# Crystals of space group P6_222 compared by minimum optical phonon frequency, maximum zone-centre phonon frequency without LO shift and volume per atom

Calculations with PBE in CP2K give the minimum optical phonon frequency, maximum zone-centre phonon frequency without LO shift and volume per atom of the 10 crystals of space group P6_222 collected in the table.

```
crystal,min. optical phonon at Γ (cm⁻¹),"max. phonon at Γ, no LO shift (cm⁻¹)",volume per atom (Å³)
CO2,-234.1,1183.30,8.30
SiO2,-57.0,1154.26,13.98
GeO2,-115.0,938.15,16.82
MoC2,-456.6,687.98,8.76
MoSi2,194.7,409.62,13.53
WSi2,150.0,409.40,13.60
TaGe2,72.9,238.55,16.55
TaAs2,59.9,206.17,17.02
MoSn2,74.3,200.33,20.37
MoPb2,42.0,148.16,22.82
```

The largest volume per atom in the table belongs to MoPb2, at 22.82 Å³, and the smallest to CO2, at 8.30 Å³. Crystals with a higher maximum zone-centre phonon frequency without LO shift mostly have a smaller volume per atom.

An exception is GeO2: its maximum zone-centre phonon frequency without LO shift is higher than that of WSi2 (938.15 cm⁻¹ against 409.40 cm⁻¹), yet its volume per atom is larger (16.82 Å³ against 13.60 Å³). Another counter-example is provided by SiO2 and MoC2. Of the two, SiO2 has the higher maximum zone-centre phonon frequency without LO shift (1154.26 cm⁻¹ against 687.98 cm⁻¹), but its volume per atom (13.98 Å³) is larger than that of MoC2 (8.76 Å³). Along CO2 8.30 Å³, SiO2 13.98 Å³, GeO2 16.82 Å³, where one element moves down its group while the rest stay the same, the volume per atom increases step by step.

Volumes calculated with PBE tend to be slightly larger than measured ones, which makes the densities slightly too low. Frequencies listed with a minus sign are imaginary frequencies. Where one appears, the structure is not stable in the form given.